Values of electron affinity, ionisation energy and minimum direct gap for 12 films with (110) faces follow. They were calculated with AM05 in SIESTA 5.4.2. Geometries come from a prior relaxation with PBEsol.

| crystal | crystal structure | film | electron affinity (eV) | ionisation energy (eV) | minimum direct gap (eV) |
|---|---|---|---|---|---|
| YScN2(110) | P4/mmm | 4.7 Å | 2.23 | 2.5 | 0.24 |
| ScN(110) | rock salt | 6.3 Å | 2.19 | 3.0 | 1.03 |
| SiGe(110) | zinc blende | 13.7 Å, H-capped | 3.36 | 4.3 | 0.95 |
| Sn2SeS(110) | – | 8 Å, S at the surface | 3.70 | 4.4 | 0.79 |
| SnSe(110) | – | 8 Å, Se at the surface | 3.77 | 4.5 | 0.75 |
| Pb3Te2Se(110) | I4/mmm | 12.7 Å | 3.51 | 4.5 | 1.10 |
| NaC(110) | I4_1/acd | 9.5 Å | 1.15 | 4.6 | 3.44 |
| HfNF(110) | half-Heusler | 9.1 Å | 1.57 | 4.8 | 3.42 |
| SiC(110) | zinc blende | 20.0 Å, H-capped | 3.54 | 4.9 | 1.46 |
| Lu2Si2O7(110) | C2/m | 10.6 Å | 2.21 | 6.5 | 4.27 |
| LiAlH4(110) | P-43m | 5.7 Å | 2.32 | 6.8 | 4.80 |
| GeO2(110) | rutile | 15.7 Å | 6.34 | 7.6 | 1.29 |

Ionisation energy and minimum direct gap tend to rise together. SnSe(110) is an exception: its ionisation energy is higher than that of ScN(110) (4.5 eV against 3.0 eV), yet its minimum direct gap is smaller (0.75 eV against 1.03 eV). The ionisation energy is highest for GeO2(110) (7.6 eV) and lowest for YScN2(110) (2.5 eV). The 3 crystals that contain nitrogen have a mean ionisation energy of 3.4 eV, the others one of 5.3 eV.